## Crystals that contain lanthanum, computed density and mean nearest-neighbour distance

This table covers 13 crystals that contain lanthanum. The columns give density and mean nearest-neighbour distance, calculated with MACE-MPA-0+D3(BJ) in MACE.

```
crystal              density (g/cm³)  mean nearest-neighbour distance (Å)
La2Pt2BiSb (P-4m2)              10.5                                 2.93
LaLuSe3 (Pnma)                   6.9                                 2.78
LaYAl2O6 (I-42m)                 5.9                                 2.00
La2LuYO6 (Pm)                    7.2                                 2.27
LaTa2AgO7 (P4/mmm)               7.3                                 2.11
KLaTi2O6 (I-42m)                 5.2                                 2.09
LaY3I4O4 (I4mm)                  5.6                                 2.63
LaSc3B4O12 (R32)                 3.8                                 1.54
LaTiAlPbO6 (F-43m)               7.4                                 2.08
LaPO4 (I4_1/amd)                 4.7                                 1.71
La2HfZnO6 (Fm-3m)                7.8                                 2.18
LiLaO2 (P4/mmm)                  5.8                                 2.13
La4Pt4BiSb3 (P-43m)             10.2                                 2.91
```

Crystals with a larger mean nearest-neighbour distance mostly have a higher density as well. LaY3I4O4 does not follow this. Its mean nearest-neighbour distance is larger than that of LaTiAlPbO6, 2.63 Å against 2.08 Å. Yet its density is lower: 5.6 g/cm³ against 7.4 g/cm³.